## Defect formation energy, gap between filled and empty levels and maximum shift of a host atom for point defects in crystals that contain nitrogen

We start from a table of 10 point defects in crystals that contain nitrogen. For each one it gives the defect formation energy, gap between filled and empty levels and maximum shift of a host atom, as calculated with r2SCAN in the unnamed plane-wave code.

```
crystal     crystal structure                                               defect  defect formation energy (eV)  gap between filled and empty levels (eV)  max. shift of a host atom (Å)
YSc2InN4                  R3m   N vacancy (next to 3 In and 3 Y), cell of 31 atoms                         2.619                                       0.0                           0.06
Mg3BN3                 P4/mmm           Mg vacancy (5-fold site), cell of 55 atoms                         3.289                                       0.0                           0.17
Si2Ge3SnN8                R3m  N vacancy (next to 3 Ge and 1 Sn), cell of 27 atoms                         2.135                                       0.0                           0.40
Si3N4                  P6_3/m                    Li interstitial, cell of 43 atoms                         2.607                                       0.0                           0.06
ScAl2N3                P6_3mc                    Sc interstitial, cell of 49 atoms                         6.088                                       0.2                           1.06
Y2Sc2InN5                C2/m                   Y-on-Sc antisite, cell of 30 atoms                         0.478                                       1.1                           0.08
HC2N3                  Cmc2_1                          H vacancy, cell of 47 atoms                         2.249                                       1.2                           0.15
AlGaIn2N4                 I-4                     O interstitial, cell of 33 atoms                         0.934                                       1.2                           0.64
Si5GeN8                  R-3m                     N interstitial, cell of 29 atoms                         5.773                                       1.3                           0.50
NaNO3                    R-3c                     N interstitial, cell of 31 atoms                         2.449                                       1.3                           1.00
```

If we sort the crystals by maximum shift of a host atom, the defect formation energy goes up and down without a clear pattern. Splitting the table helps: the 3 crystals that contain indium average 1.344 eV in defect formation energy, while the others average 3.513 eV. The highest defect formation energy in the table is that of the Sc interstitial in ScAl2N3, at 6.088 eV. At the other end stands the Y-on-Sc antisite in Y2Sc2InN5, with 0.478 eV. We consider neutral defects only, with energies given for atoms exchanged with the pure elements.